**Crystals of space group P4mm, with volume per atom and density**

We calculated the volume per atom and density of 7 crystals of space group P4mm with optB88-vdW, using VASP. The table collects the results. The mean atomic mass is read off the formula. It is not an output of the calculations.

| crystal | volume per atom (Å³) | density (g/cm³) | mean atomic mass (u) |
|---|---|---|---|
| AgBiO2 | 15.63 | 9.3 | 87.2 |
| As4PI | 24.92 | 5.1 | 76.3 |
| Ta3W3N4 | 11.82 | 16.2 | 115.0 |
| TaCuW2 | 15.64 | 16.3 | 153.0 |
| PbTiO3 | 12.98 | 7.8 | 60.6 |
| AuBiO2 | 15.94 | 11.4 | 109.5 |
| CuBiO2 | 14.56 | 8.7 | 76.1 |

Knowing the density of a crystal in this table tells us little about its volume per atom. Mean atomic mass in u, divided by volume per atom in Å³, times 1.6605, gives the density in g/cm³. The volume per atom ranges from 11.82 Å³ for Ta3W3N4 up to 24.92 Å³ for As4PI.